Below are 12 films with (001) faces with their density of states near the Fermi level and mean nearest-neighbour distance. All values come from PBE calculations run in GPAW.

| crystal | crystal structure | film | DOS within 0.2 eV of the Fermi level (states/eV per atom) | mean nearest-neighbour distance (Å) |
|---|---|---|---|---|
| WO2(001) | P4_2/mnm | 6.8 Å | 0.2 | 1.9380 |
| AlNi(001) | Pmmn | 10.2 Å | 0.6 | 2.4468 |
| NbV2Si6(001) | C222 | 6.4 Å | 1.0 | 2.5213 |
| Al(001) | fcc | 12.1 Å | 0.4 | 2.8502 |
| NbPS(001) | Immm | 6.0 Å | 0.5 | 2.4523 |
| LiHg(001) | – | 8 Å, Li at the surface | 0.5 | 2.8448 |
| Fe2NiRu2(001) | – | 7 Å, Ru at the surface | 1.6 | 2.4675 |
| Ta(001) | bcc | 10.0 Å | 0.9 | 2.7974 |
| NaHg(001) | – | 8 Å, Hg at the surface | 0.4 | 3.1364 |
| HfC(001) | rock salt | 18.6 Å | 0.1 | 2.2920 |
| Co(001) | fcc | 3.5 Å | 1.2 | 2.3826 |
| Ti(001) | – | 12 Å, Ti at the surface | 2.1 | 2.8277 |

We see no clear link between the mean nearest-neighbour distance and the density of states near the Fermi level among these crystals. Similar mean nearest-neighbour distances do not imply similar densities of states near the Fermi level: LiHg(001) and Ti(001) have mean nearest-neighbour distances of 2.8448 Å and 2.8277 Å but densities of states near the Fermi level of 0.5 states/eV per atom and 2.1 states/eV per atom.